Below are the density of states near the Fermi level, mean nearest-neighbour distance and degree of spin polarisation near the Fermi level of 9 crystals of space group P4/mmm that contain tin. All values come from calculations with PBEsol in VASP.

```
crystal	DOS within 0.2 eV of the Fermi level (states/eV per atom)	mean nearest-neighbour distance (Å)	degree of spin polarisation (%)
Pr2MgSnO6	1.76	2.10	100
BaCr2SnO6	0.50	2.06	96
Nd2NiSnO6	0.70	2.06	83
Mn6GaSnC2	0.77	2.06	42
Mn6AlSnC2	0.75	2.06	42
Mn6GeSnC2	0.72	2.05	39
Mn6InSnC2	0.79	2.08	38
Mn6ZnSnC2	0.80	2.06	37
MnSn2	0.70	2.76	9
```

In this table, the mean nearest-neighbour distance and the degree of spin polarisation near the Fermi level show no clear relation to each other. A mean degree of spin polarisation near the Fermi level of 93 % is found for the 3 crystals that contain oxygen, against 34 % for the remaining ones. The highest degree of spin polarisation near the Fermi level belongs to Pr2MgSnO6, at 100 %. The lowest degree of spin polarisation near the Fermi level belongs to MnSn2, at 9 %.